The table lists the band gap, formation energy, volume per atom and density of 14 crystals of space group Pm that contain lead, calculated with PBEsol in VASP 6.6.1.

```
crystal       band gap (eV)  formation energy (eV/atom)  volume per atom (Å³)  density (g/cm³)
BaHf2PbO6               3.7                       -3.07                14.214              9.3
Mg2In2HgPb              0.0                       -0.09                24.012              7.9
Cs4Pb4BrCl11            3.1                       -1.54                32.831              4.6
ZrCu2PbTe4              0.0                       -0.37                26.554              7.3
Si2PbN4                 0.8                       -0.29                12.158              6.2
CaZrTiPbO6              2.8                       -2.87                13.318              6.0
SiGe4Sn2Pb              0.0                        0.16                27.233              5.8
ZrNb2Pb3O9              0.0                       -2.25                13.588              8.5
ZrHfPb2O6               2.6                       -2.61                14.267              9.1
InAg7AuPb               0.0                        0.08                18.616             11.4
SiGePbC                 0.0                        0.57                21.282              6.2
Pb6Te2Se3S              0.3                       -0.48                29.522              8.3
CdPbS2O6                2.5                       -1.30                13.458              5.9
CaHfTiPbO6              2.7                       -2.92                13.008              7.3
```

The density ranges from 4.6 g/cm³ for Cs4Pb4BrCl11 to 11.4 g/cm³ for InAg7AuPb. Knowing the formation energy of one of these crystals gives little indication of its density.